## Films that contain nickel and their calculated density of states near the Fermi level and work function

Each of the 9 films that contain nickel in the table was calculated with RPBE using SIESTA, and the columns give their density of states near the Fermi level and work function. The crystal structures used here had been relaxed beforehand with PBE.

| crystal | crystal structure | film | DOS within 0.2 eV of the Fermi level (states/eV per atom) | work function (eV) |
|---|---|---|---|---|
| HfNi2Sb(10-10) | P6_3/mmc | 11.0 Å | 0.7 | 3.178 |
| NiAu2Pd(110) | P4/mmm | 6.2 Å | 1.3 | 4.755 |
| VNiPt(010) | Imm2 | 3.7 Å | 2.1 | 4.169 |
| Ni2SeS(11-20) | P-6m2 | 5.4 Å | 0.8 | 4.651 |
| Ni2RuSi6(110) | Immm | 12.7 Å | 0.3 | 4.805 |
| NiPtSi(11-20) | P3m1 | 7.8 Å | 0.6 | 4.661 |
| YNi2B2C(100) | I4/mmm | 7.1 Å | 0.5 | 3.643 |
| HfCoNiSi2(100) | I-4m2 | 5.6 Å | 1.0 | 4.218 |
| TiNiSi4(11-20) | R-3m | 5.5 Å | 0.6 | 4.373 |

Knowing the work function of a crystal in this table tells us little about its density of states near the Fermi level. NiAu2Pd(110) and Ni2RuSi6(110) have nearly the same work function (4.755 eV and 4.805 eV), but clearly different values of density of states near the Fermi level, 1.3 states/eV per atom and 0.3 states/eV per atom. The largest work function in the table belongs to Ni2RuSi6(110) (4.805 eV), the smallest to HfNi2Sb(10-10) (3.178 eV).